For 6 crystals of the CdI2 type that contain nickel we collect here the lattice parameter c, mean nearest-neighbour distance and Fermi velocity, obtained from calculations with r2SCAN in VASP 6.6.1. Only the mean atomic mass is not a calculated quantity here. It is determined by the chemical formula.

\begin{tabular}{lrrrr}
\hline
crystal & c (Å) & mean atomic mass (u) & mean nearest-neighbour distance (Å) & mean Fermi velocity (×10⁵ m/s) \\
\hline
MnNi2 & 6.0309 & 57.44 & 2.4360 & 2.62 \\
Fe2Ni & 6.2006 & 56.79 & 2.5049 & 3.23 \\
Co2Ni & 6.0618 & 58.85 & 2.4517 & 3.56 \\
CoNi2 & 6.0774 & 58.77 & 2.4540 & 3.58 \\
NiRu2 & 6.3284 & 86.94 & 2.6018 & 3.77 \\
NiIr2 & 6.3408 & 147.71 & 2.5702 & 4.25 \\
\hline
\end{tabular}

As a rule, crystals with a higher mean atomic mass also tend to have a higher Fermi velocity, though the tendency is not strict. One exception is MnNi2: its mean atomic mass of 57.44 u is higher than that of Fe2Ni (56.79 u), but its Fermi velocity, 2.62 ×10⁵ m/s, is lower than the 3.23 ×10⁵ m/s of Fe2Ni. The Fermi velocity spans a range from 2.62 ×10⁵ m/s for MnNi2 to 4.25 ×10⁵ m/s for NiIr2.